Calculated effective electron mass and band gap for crystals of four elements

Here we have 9 crystals of four elements, and the table gives their effective electron mass and band gap as we calculate them with PBEsol in Quantum ESPRESSO. The geometry comes from another method: we relax each crystal structure with PBE before computing anything else. One column is not a calculated result: the mean atomic mass, which we read off the formula.

| crystal | structure | mean atomic mass (u) | electron mass (mₑ) | band gap (eV) |
|---|---|---|---|---|
| Cs2Rb2BrCl3 | P4mm | 78 | 0.4 | 4.399 |
| MgZnCdSe3 | P3m1 | 73 | 0.1 | 0.832 |
| BeCd2HgS4 | Pm | 70 | 0.1 | 0.855 |
| Sr2SnPbO6 | I4/m | 60 | 0.3 | 0.673 |
| MgZn5Cd2S8 | P3m1 | 52 | 0.2 | 1.467 |
| ZrHfGe2O8 | I-4m2 | 45 | 0.5 | 3.888 |
| BaZrAl2O6 | Imm2 | 38 | 1.5 | 3.259 |
| YGaBN3 | P3m1 | 35 | 0.2 | 1.310 |
| KScTi2O6 | Amm2 | 28 | 5.3 | 2.494 |

Cs2Rb2BrCl3 has the largest band gap in the table, 4.399 eV, and Sr2SnPbO6 has the smallest, 0.673 eV. The table shows a clear tendency. Crystals whose band gap is larger mostly have an effective electron mass that is larger too. Compare Cs2Rb2BrCl3 with KScTi2O6. With 4.399 eV against 2.494 eV, Cs2Rb2BrCl3 has the larger band gap, yet its effective electron mass of 0.4 mₑ comes out smaller than the 5.3 mₑ we find for KScTi2O6. The 3 crystals that contain cadmium have a mean band gap of 1.051 eV, and the others have one of 2.671 eV.